Films that contain chlorine: electron affinity, surface energy and band gap

What follows is a table of electron affinity, surface energy and band gap for 13 films that contain chlorine, computed with r2SCAN in GPAW 26.7.0.

```
crystal           crystal structure    film  electron affinity (eV)  surface energy (J/m²)  band gap (eV)
Rb2PdCl6(111)                 Fm-3m  17.1 Å                   5.461                    0.1            1.6
RbCl(001)                 rock salt  13.4 Å                   0.827                    0.1            5.5
PbCl2(010)                     Pnma   9.0 Å                   3.393                    0.2            4.0
CsAgCl2(001)                   Cmcm  11.1 Å                   2.403                    0.2            3.3
CsClO3(11-20)                   R3m  12.7 Å                   0.771                    0.2            5.8
CsCl(110)                 CsCl type   8.4 Å                   0.583                    0.2            5.1
AgCl(001)                 rock salt   5.4 Å                   4.145                    0.2            1.9
Cs2NaInCl6(110)               Fm-3m   7.4 Å                   3.311                    0.2            3.9
PbClF(11-20)               P6_3/mmc   8.5 Å                   2.639                    0.3            4.3
KCl(110)                  rock salt   8.8 Å                   0.948                    0.3            5.2
Ba2TlPCl2(11-20)              P-6m2   6.6 Å                   2.426                    0.4            0.3
BaClF(100)                   P4/nmm   8.7 Å                   0.717                    0.5            5.9
YClO(100)                    P4/nmm   9.7 Å                   1.289                    0.9            4.9
```

Rb2PdCl6(111) has the largest electron affinity in the table, at 5.461 eV. The smallest electron affinity belongs to CsCl(110), at 0.583 eV. On the whole, the electron affinity goes down as the band gap goes up: where the band gap is larger, the electron affinity is mostly smaller.

An example that does not fit is PbCl2(010), whose band gap of 4.0 eV is larger than the 0.3 eV of Ba2TlPCl2(11-20), while its electron affinity, at 3.393 eV, is larger than the 2.426 eV of Ba2TlPCl2(11-20). RbCl(001) and CsCl(110) go against the trend as well. The band gap of RbCl(001) is larger (5.5 eV compared with 5.1 eV), but its electron affinity (0.827 eV) is larger than that of CsCl(110) (0.583 eV).